Results for crystals of space group Pmc2_1: density, formation energy and mean nearest-neighbour distance

We calculated the density, formation energy and mean nearest-neighbour distance of 9 crystals of space group Pmc2_1 with PET-OMAD-S. The runs were done in UPET. The table below collects the results. The mean atomic mass follows from the composition. It is not an output of the calculations.

```
crystal,density (g/cm³),formation energy (eV/atom),mean nearest-neighbour distance (Å),mean atomic mass (u)
HgCdTe2,6.854,-0.253,2.81,142.1
GaAlSb2,4.901,-0.115,2.65,85.1
HfTiSi2,7.466,-0.854,2.52,70.6
GaAlAs2,4.483,-0.363,2.45,61.6
Pt2SiGe,13.136,-0.609,2.44,122.7
PtIrSi2,12.712,-0.770,2.41,110.9
GaAlP2,3.244,-0.477,2.36,39.7
Ti2SiC,4.843,-0.604,2.18,34.0
GaAlN2,4.738,-1.052,1.91,31.2
```

Crystals with a larger mean nearest-neighbour distance tend to have a higher mean atomic mass. The trend is not strict. The trend does not hold for GaAlSb2 and Pt2SiGe. GaAlSb2 has a mean nearest-neighbour distance of 2.65 Å, which is larger than the 2.44 Å of Pt2SiGe. Its mean atomic mass of 85.1 u is still lower than the 122.7 u of Pt2SiGe. HfTiSi2 and PtIrSi2 form one more exception. The larger mean nearest-neighbour distance belongs to HfTiSi2 (2.52 Å, compared with 2.41 Å for PtIrSi2). The mean atomic mass of HfTiSi2, at 70.6 u, is lower than the 110.9 u found for PtIrSi2. Among these crystals, the mean nearest-neighbour distance is largest for HgCdTe2 (2.81 Å). It is smallest for GaAlN2 (1.91 Å).